# A table of mean nearest-neighbour distance, minimum direct gap, density and effective hole mass for crystals that contain aluminium

The table below lists the mean nearest-neighbour distance, minimum direct gap, density and effective hole mass of 9 crystals that contain aluminium. All values were calculated with WC using SIESTA.

| crystal | mean nearest-neighbour distance (Å) | minimum direct gap (eV) | density (g/cm³) | hole mass (mₑ) |
|---|---|---|---|---|
| Y2ScAlO6 (C2/m) | 1.99 | 4.2 | 5.12 | 1.0 |
| AlCuSe2 (I-42d) | 2.43 | 1.0 | 4.69 | 0.4 |
| AlGaAg2S4 (I-4) | 2.34 | 1.5 | 4.35 | 0.5 |
| Al4Sb3P (P-43m) | 2.53 | 0.9 | 3.85 | 0.2 |
| Al2Ga3InP6 (P3m1) | 2.39 | 0.9 | 3.63 | 0.3 |
| Al3InP4 (R3m) | 2.39 | 2.0 | 3.03 | 0.3 |
| Al4SbP3 (Cm) | 2.41 | 0.7 | 2.95 | 0.3 |
| Al4AsP3 (Pm) | 2.39 | 1.7 | 2.69 | 0.4 |
| Al5AsP4 (Imm2) | 2.39 | 1.3 | 2.62 | 0.4 |

Among the crystals in the table, Y2ScAlO6 has the largest minimum direct gap (4.2 eV), and Al4SbP3 has the smallest minimum direct gap (0.7 eV). Crystals with a larger mean nearest-neighbour distance tend to have a smaller minimum direct gap. The tendency is not without exceptions. Compare Al3InP4 with AlGaAg2S4: the mean nearest-neighbour distance of Al3InP4, 2.39 Å, is larger than the 2.34 Å of AlGaAg2S4, and yet the minimum direct gap of Al3InP4, 2.0 eV, is larger than that of AlGaAg2S4, 1.5 eV. The mean minimum direct gap is 1.2 eV for the 6 crystals that contain phosphorus, and 2.2 eV for those that do not.